Below are 14 crystals that contain oxygen with their band gaps. The values come from PBEsol calculations in FLEUR. The geometries used here come from relaxations with PBE. The mean atomic mass column is obtained from the formula, not from the calculations.

| crystal | structure | mean atomic mass (u) | band gap (eV) |
|---|---|---|---|
| Rb3K3Cu2O2 | P-4m2 | 53.28 | 0.24 |
| MgCrO3 | cubic perovskite | 24.86 | 0.00 |
| HfGe3O8 | Pmmm | 43.70 | 0.98 |
| Ba2NbRuO6 | Fm-3m | 56.46 | 0.00 |
| LaIO | P4/nmm | 93.94 | 3.30 |
| ScAlCu2O4 | P-3m1 | 32.88 | 1.72 |
| Ba2VSiO6 | P4/mmm | 44.97 | 0.00 |
| MgZnO2 | I4_1/amd | 30.42 | 1.69 |
| Mg3ZnO4 | R-3m | 25.29 | 3.05 |
| CaCdCo4O8 | F-43m | 36.87 | 0.55 |
| Ti3SiO8 | C2/m | 24.97 | 1.43 |
| Sr2HfPbO6 | P4/mmm | 65.69 | 0.54 |
| Ba2BiSbO6 | Fm-3m | 70.14 | 1.58 |
| K2TaNbO6 | Fm-3m | 44.80 | 1.73 |

The band gap does not follow the mean atomic mass in any evident way in these data. Compare MgCrO3 and Ti3SiO8: the mean atomic mass is 24.86 u and 24.97 u, practically the same, but the band gap is 0.00 eV and 1.43 eV.